Table of maximum zone-centre phonon frequency without LO shift and density of states near the Fermi level for crystals of space group Pmm2

The table below lists the maximum zone-centre phonon frequency without LO shift and density of states near the Fermi level of 6 crystals of space group Pmm2. All values were calculated with GFN1-xTB in tblite 0.8.0.

| crystal | max. phonon at Γ, no LO shift (cm⁻¹) | DOS within 0.2 eV of the Fermi level (states/eV per atom) |
|---|---|---|
| Ge7Sn | 238 | 0.0 |
| Ge7Pb | 224 | 0.1 |
| Si3GeSnC3 | 767 | 0.2 |
| Si3Ge2PbC2 | 832 | 0.2 |
| B3SbN4 | 1606 | 0.3 |
| TiSi3C4 | 1090 | 0.5 |

The highest maximum zone-centre phonon frequency without LO shift in the table belongs to B3SbN4 (1606 cm⁻¹). The lowest maximum zone-centre phonon frequency without LO shift belongs to Ge7Pb (224 cm⁻¹). Broadly, the maximum zone-centre phonon frequency without LO shift follows the density of states near the Fermi level: a higher density of states near the Fermi level mostly goes with a higher maximum zone-centre phonon frequency without LO shift. Ge7Pb and Ge7Sn show an exception. The density of states near the Fermi level is higher for Ge7Pb (0.1 states/eV per atom, against 0.0 states/eV per atom for Ge7Sn), yet the maximum zone-centre phonon frequency without LO shift of Ge7Pb is lower: 224 cm⁻¹ against 238 cm⁻¹.